What follows is a table of 8 sheets that contain phosphorus. The mean nearest-neighbour distance and layer spacing given for each were calculated in UPET 0.3.1 with PET-MAD-S 1.6+D3(BJ).

| crystal | form | mean nearest-neighbour distance (Å) | layer spacing (Å) |
|---|---|---|---|
| AgBiPCl | 2 layers | 2.6540 | 7.199 |
| SiP2 | 2 layers | 2.2467 | 7.135 |
| Zn2PI | turned 180°, I over I | 2.3948 | 7.068 |
| CdHgPCl | 2 layers | 2.5333 | 6.948 |
| Be2PI | 2 layers | 2.1858 | 6.658 |
| As4P3Br3 | 2 layers | 2.4798 | 5.994 |
| P2S3 | 2 layers | 2.1228 | 4.858 |
| B4PN3 | 2 layers | 1.5097 | 3.726 |

The largest layer spacing in the table belongs to AgBiPCl (7.199 Å), the smallest to B4PN3 (3.726 Å). The mean nearest-neighbour distance tends to follow the layer spacing. Crystals whose layer spacing is larger mostly show a larger mean nearest-neighbour distance, though not in every case. Exceptions exist, and SiP2 and CdHgPCl provide one. Although SiP2 has the larger layer spacing of the two, 7.135 Å against 6.948 Å, its mean nearest-neighbour distance of 2.2467 Å is smaller than that of CdHgPCl, 2.5333 Å.